## Crystals of two elements: maximum zone-centre phonon frequency without LO shift, electronic permittivity and minimum direct gap

Calculations with r2SCAN+D3(BJ)-ATM, run in the unnamed code, supplied the maximum zone-centre phonon frequency without LO shift, electronic permittivity and minimum direct gap of the 7 crystals of two elements collected in the table below.

| crystal | structure | max. phonon at Γ, no LO shift (cm⁻¹) | electronic relative permittivity | minimum direct gap (eV) |
|---|---|---|---|---|
| SiS2 | P3_221 | 549 | 5.5 | 2.97 |
| GeC | P6_3mc | 791 | 7.5 | 3.56 |
| TiO2 | I4_1/amd | 635 | 6.0 | 2.87 |
| AlN | rock salt | 476 | 4.7 | 6.64 |
| AlP | zinc blende | 444 | 7.3 | 4.00 |
| TiO2 | rutile | 818 | 7.0 | 2.23 |
| CdS | wurtzite | 300 | 5.4 | 1.66 |

No consistent relation between the minimum direct gap and the maximum zone-centre phonon frequency without LO shift emerges from these values. Of all the crystals listed, AlN has the largest minimum direct gap, namely 6.64 eV, and CdS the smallest, namely 1.66 eV.